For 8 crystals that contain indium, the effective hole mass and minimum direct gap were calculated with AK13, using VASP 6.6.1, and the results are collected in the table. The structures used here had been relaxed beforehand with a different method, r2SCAN. Mean atomic masses were worked out from the formulas and do not depend on the method of calculation. Whether each of these crystals can actually be made is not something these calculations answer. Some of them exist only on paper.

\begin{tabular}{lrrrr}
\hline
crystal & structure & hole mass (mₑ) & minimum direct gap (eV) & mean atomic mass (u) \\
\hline
In2AsP & I-42d & 0.2 & 1.122 & 83.88 \\
AlIn2Sb2P & P3m1 & 0.2 & 0.302 & 88.52 \\
In4Cu4Se7S & Imm2 & 0.3 & 0.518 & 81.15 \\
AlGa3InAs5 & R3m & 0.2 & 0.958 & 72.56 \\
AlGaIn2Sb4 & R3m & 0.1 & 0.348 & 101.67 \\
AlGa3InN5 & R3m & 0.7 & 1.468 & 42.10 \\
AlGa3InSb5 & R3m & 0.1 & 0.377 & 95.98 \\
AlGa3InP5 & R3m & 0.4 & 2.043 & 50.58 \\
\hline
\end{tabular}

- For AlGa3InN5 0.7 mₑ, AlGa3InP5 0.4 mₑ, AlGa3InAs5 0.2 mₑ, AlGa3InSb5 0.1 mₑ, each step down the group brings a decrease in effective hole mass.
- As a rule, where the mean atomic mass is higher, the effective hole mass is smaller.
- The tendency does not hold for In4Cu4Se7S compared with AlGa3InAs5. With 81.15 u its mean atomic mass is higher than the 72.56 u of AlGa3InAs5, while its effective hole mass of 0.3 mₑ is larger than 0.2 mₑ.
- A mean effective hole mass of 0.1 mₑ is found for the 3 crystals that contain antimony, compared with 0.4 mₑ for all others.